This table covers 19 point defects in crystals that contain nitrogen. The defect formation energy, outward shift of the neighbours and maximum shift of a host atom shown for each were computed with MACE-MPA-0, and the runs were done in MACE.

```
crystal     crystal structure                                                                              defect  defect formation energy (eV)  mean outward shift of neighbours (Å)  max. shift of a host atom (Å)
SiGeN2O                    Cm                                          O vacancy (next to 2 Si), cell of 29 atoms                           6.1                                 -0.23                            0.2
AlGa5P2N4                P3m1                                          Ga vacancy (site 1 of 5), cell of 35 atoms                           0.4                                 -0.14                            0.5
Si2Ge3SnN8                 Pm                                           N vacancy (site 2 of 8), cell of 27 atoms                           1.4                                 -0.13                            0.4
TiSiN2O                  P2_1                                 N vacancy (next to 1 Si and 2 Ti), cell of 29 atoms                           3.3                                 -0.13                            0.3
AlGaInN3                 P3m1                                                 Al-on-Ga antisite, cell of 24 atoms                          -1.8                                 -0.05                            0.1
WMoN2                    Pmm2                                  N vacancy (next to 2 Mo and 4 W), cell of 31 atoms                           1.4                                 -0.03                            0.0
Ta2NbN3                 P-62c                                                 Ta-on-Nb antisite, cell of 36 atoms                          -0.2                                 -0.02                            0.0
ScHf6N8                 Fm-3m                                                 Sc-on-Hf antisite, cell of 30 atoms                          -0.2                                  0.02                            0.0
TaVN2                     P-6                                           V vacancy (site 2 of 3), cell of 35 atoms                           2.7                                  0.03                            0.1
TiNbCN                 P4/mmm                                                         C vacancy, cell of 31 atoms                           0.7                                  0.07                            0.1
Hf3Ti2NbN6               Amm2                                          Hf vacancy (site 1 of 3), cell of 23 atoms                           3.8                                  0.07                            0.1
Sc2InN3                 P-3m1  N vacancy (next to 6 Sc), +3% biaxial strain in the (0001) plane, cell of 23 atoms                           4.0                                  0.08                            0.1
In3AsPN                  Imm2                                  In vacancy (next to 2 N and 2 P), cell of 29 atoms                           2.5                                  0.09                            0.5
ZrHf2CN2                 P3m1                                  Hf vacancy (next to 3 C and 3 N), cell of 23 atoms                           4.8                                  0.09                            0.1
ScZr2CN2                 P3m1                                  Zr vacancy (next to 3 C and 3 N), cell of 23 atoms                           6.1                                  0.10                            0.1
GaInN2                   P3m1                                          In vacancy (site 1 of 3), cell of 35 atoms                           5.3                                  0.13                            0.3
Sc4InN5                  R-3m                                           N vacancy (site 1 of 3), cell of 29 atoms                           3.6                                  0.13                            0.1
Si3C3N8                    Pm                                    Si-on-C antisite (site 1 of 3), cell of 42 atoms                          -3.6                                  0.18                            0.2
Al2PN                    P3m1                                    P-on-Al antisite (3-fold site), cell of 36 atoms                           3.2                                  0.49                            0.6
```

The outward shift of the neighbours is largest for the P-on-Al antisite in Al2PN, with 0.49 Å, and smallest for the O vacancy in SiGeN2O, with -0.23 Å. Sorting the crystals by defect formation energy does not put them in any recognizable order of outward shift of the neighbours. Averaged over the 4 crystals that contain silicon, the outward shift of the neighbours is -0.08 Å. For the rest of the table it is 0.07 Å. For the defect energies, the defects are neutral and atoms are exchanged with the pure elements.